This entry gives band gap and lattice parameter a for 6 crystals of space group Imm2 that contain phosphorus. The values come from MS0 calculations in VASP. The column for mean atomic mass is not computed. It is taken from the chemical formula.

```
crystal,band gap (eV),a (Å),mean atomic mass (u)
Ga3SbAsP,0.56,4.07,72.8
In3AsP2,0.62,4.23,80.2
B3SbAsP,1.03,3.42,43.3
Al3SbAsP,1.57,4.09,51.4
Ga3AsP2,1.79,3.91,57.7
Al3AsP2,2.04,3.93,36.3
```

The band gap of Al3AsP2 is 2.04 eV, the largest here. The band gap of Ga3SbAsP is 0.56 eV, the smallest here. The band gap mostly runs against the mean atomic mass. A higher mean atomic mass tends to mean a smaller band gap. Ga3AsP2 goes against this: its mean atomic mass is higher than that of B3SbAsP (57.7 u against 43.3 u), yet its band gap is larger (1.79 eV against 1.03 eV). The series B3SbAsP 1.03 eV, Al3SbAsP 1.57 eV, Ga3SbAsP 0.56 eV replaces one element by the next one down its group. The band gap goes up at some steps and down at others.

Whether each crystal can be made is not shown by calculations like these. Some may exist only on paper.